The volume per atom and density given below for 10 crystals of space group Fm-3m come from calculations with PET-OMat-S in UPET. The mean atomic mass is not a result of the calculations but follows directly from the formula.

| crystal | volume per atom (Å³) | density (g/cm³) | mean atomic mass (u) |
|---|---|---|---|
| Tl2WCl6 | 28.7 | 5.2 | 89 |
| NiCu6Pt | 12.2 | 10.8 | 79 |
| BiSb3 | 28.5 | 8.4 | 144 |
| VWCl2F6 | 15.2 | 4.6 | 42 |
| ScPb2SbO6 | 13.7 | 8.2 | 68 |
| Ti3Ga | 16.5 | 5.4 | 53 |
| K2NaAlF6 | 14.1 | 2.9 | 24 |
| Cs2KSbI6 | 53.0 | 3.7 | 119 |
| Ni20Sn3B6 | 10.5 | 8.7 | 55 |
| CoPb2TeO6 | 13.3 | 8.7 | 70 |

There is a general tendency for the volume per atom to be smaller where the density is higher. Tl2WCl6 and K2NaAlF6 go against this tendency: with a density of 5.2 g/cm³, Tl2WCl6 exceeds K2NaAlF6 (2.9 g/cm³) in this respect, yet its volume per atom, 28.7 Å³, is larger than that of K2NaAlF6, 14.1 Å³. Tl2WCl6 takes up more volume per atom than K2NaAlF6, yet it is denser. The reason is the mean atomic mass, 89 u for Tl2WCl6 against 24 u for K2NaAlF6, because density is that mass divided by the volume per atom. The same holds for BiSb3 relative to VWCl2F6, where the density is higher for BiSb3 (8.4 g/cm³ versus 4.6 g/cm³) while the volume per atom is larger for BiSb3, at 28.5 Å³ against 15.2 Å³. The higher density of BiSb3 compared with VWCl2F6 comes from its heavier atoms, with a mean atomic mass of 144 u against 42 u. Since density is mean atomic mass over volume per atom, this more than makes up for the larger volume per atom of BiSb3. Across the table, the density ranges from 2.9 g/cm³ for K2NaAlF6 to 10.8 g/cm³ for NiCu6Pt.